Here we compare mean nearest-neighbour distance and work function for 10 films with (001) faces that contain sulfur. The values come from calculations with PBE, run in CP2K.

\begin{tabular}{lrrrr}
\hline
crystal & crystal structure & film & mean nearest-neighbour distance (Å) & work function (eV) \\
\hline
Ru2Sb2TeS(001) & P2\_1 & 12.0 Å & 2.4811 & 4.150 \\
ZrHfS2O2(001) & – & 7 Å, S at the surface & 2.1717 & 4.327 \\
Pb3Se2S(001) & Immm & 6.5 Å & 2.9777 & 4.428 \\
NiS2(001) & Pa-3 & 11.0 Å & 2.1777 & 4.752 \\
Cd2Pb3S5(001) & – & 15 Å, Cd at the surface & 2.8087 & 4.798 \\
NiS(001) & rock salt & 11.6 Å & 2.2803 & 5.107 \\
CoMo2S4(001) & C2/m & 5.4 Å & 2.2695 & 5.111 \\
NbPS(001) & Immm & 17.8 Å & 2.4703 & 5.201 \\
Zn2Pb3S5(001) & – & 15 Å, Zn at the surface & 2.6444 & 5.369 \\
Cr5S4O6(001) & – & 7 Å, S at the surface & 1.8887 & 5.597 \\
\hline
\end{tabular}

Compare work function with mean nearest-neighbour distance. No clear pattern emerges in this table.